On the mean nearest-neighbour distance and transverse speed of sound of crystals that contain molybdenum

PET-OMAD-S calculations in UPET give the mean nearest-neighbour distance and transverse speed of sound shown below for 11 crystals that contain molybdenum.

| crystal | structure | mean nearest-neighbour distance (Å) | transverse speed of sound (km/s) |
|---|---|---|---|
| VMo | CsCl type | 2.63 | 2.42 |
| WMoGe2 | P2_1 | 2.49 | 3.04 |
| HfMoAsC | P3m1 | 2.33 | 3.09 |
| Ru6WMo | P-6m2 | 2.67 | 3.26 |
| Al2W3Mo3 | R32 | 2.54 | 3.27 |
| Ti3Mo3Si5 | Cm | 2.44 | 3.38 |
| TaMoN | P4/nmm | 2.18 | 3.47 |
| HfMoCN | P-3m1 | 2.22 | 3.70 |
| Mo3B2C | Amm2 | 1.88 | 3.92 |
| MgMoN2 | P3m1 | 2.11 | 4.24 |
| WMoO6 | P4/mmm | 1.90 | 4.59 |

A larger mean nearest-neighbour distance mostly goes with a lower transverse speed of sound. This does not hold for Ru6WMo and WMoGe2. Although Ru6WMo has the larger mean nearest-neighbour distance (2.67 Å against 2.49 Å), its transverse speed of sound of 3.26 km/s is higher than the 3.04 km/s of WMoGe2. Of all entries, WMoO6 has the highest transverse speed of sound, at 4.59 km/s, and VMo the lowest, at 2.42 km/s.